# A worked example: minimum optical phonon frequency, maximum zone-centre phonon frequency without LO shift and minimum direct gap in crystals that contain tin

We calculated the minimum optical phonon frequency, maximum zone-centre phonon frequency without LO shift and minimum direct gap of 8 crystals that contain tin with AM05, running the calculations in SIESTA 5.4.2. The table gathers the results. The mean atomic mass in the table is not a result of the calculations. It follows directly from the chemical formula.

| crystal | min. optical phonon at Γ (cm⁻¹) | max. phonon at Γ, no LO shift (cm⁻¹) | minimum direct gap (eV) | mean atomic mass (u) |
|---|---|---|---|---|
| Mg2SiSnO6 (Cm) | 66 | 931 | 2.126 | 29 |
| ZnSnO3 (I4/mcm) | −315 | 906 | 0.555 | 46 |
| CaSn2PbO6 (P4/mmm) | −213 | 800 | 0.974 | 58 |
| TiSnO4 (Cmmm) | −130 | 754 | 1.514 | 38 |
| Si6GeSn (R3m) | 81 | 481 | 0.230 | 45 |
| Si3Sn (R3m) | 75 | 471 | 0.339 | 51 |
| Ag2SnBr4Cl2 (I4/mmm) | −96 | 323 | 1.096 | 81 |
| SnClF (P4/nmm) | 34 | 291 | 2.759 | 58 |

For minimum direct gap, the table runs from 0.230 eV for Si6GeSn up to 2.759 eV for SnClF. It is worth checking whether minimum direct gap and minimum optical phonon frequency are related. In this table they show no clear connection.

When you read this table, keep in mind that any phonon frequency listed as negative is really an imaginary frequency. If one appears, the structure is not stable in the form given here.